Crystals of four elements: mean nearest-neighbour distance and net spin moment per atom

The table lists mean nearest-neighbour distance and net spin moment per atom for 8 crystals of four elements. All values were calculated with PBEsol in VASP.

<table>
<tr><th>crystal</th><th>structure</th><th>mean nearest-neighbour distance (Å)</th><th>net moment per atom (μB)</th></tr>
<tr><td>MnFe2Pd4Pt5</td><td>Pmm2</td><td>2.704</td><td>1.1</td></tr>
<tr><td>MnFeNi3Pd3</td><td>Pmmm</td><td>2.544</td><td>1.2</td></tr>
<tr><td>MnFeNiPt</td><td>Cmmm</td><td>2.528</td><td>1.6</td></tr>
<tr><td>VPdPtSi</td><td>Pmc2_1</td><td>2.517</td><td>0.3</td></tr>
<tr><td>SrEuTi2O6</td><td>Fm-3m</td><td>2.104</td><td>0.7</td></tr>
<tr><td>MgMn6InC2</td><td>Fm-3m</td><td>2.084</td><td>1.0</td></tr>
<tr><td>Ti2NbMoO8</td><td>C2/m</td><td>1.972</td><td>0.2</td></tr>
<tr><td>Ti2NbVO8</td><td>Pmmm</td><td>1.962</td><td>0.1</td></tr>
</table>

Where the mean nearest-neighbour distance is larger, the net spin moment per atom is usually larger as well. Against this trend, the net spin moment per atom of MnFe2Pd4Pt5 (1.1 μB) is smaller than that of MnFeNiPt (1.6 μB), even though the mean nearest-neighbour distance of MnFe2Pd4Pt5 (2.704 Å) is larger than that of MnFeNiPt (2.528 Å).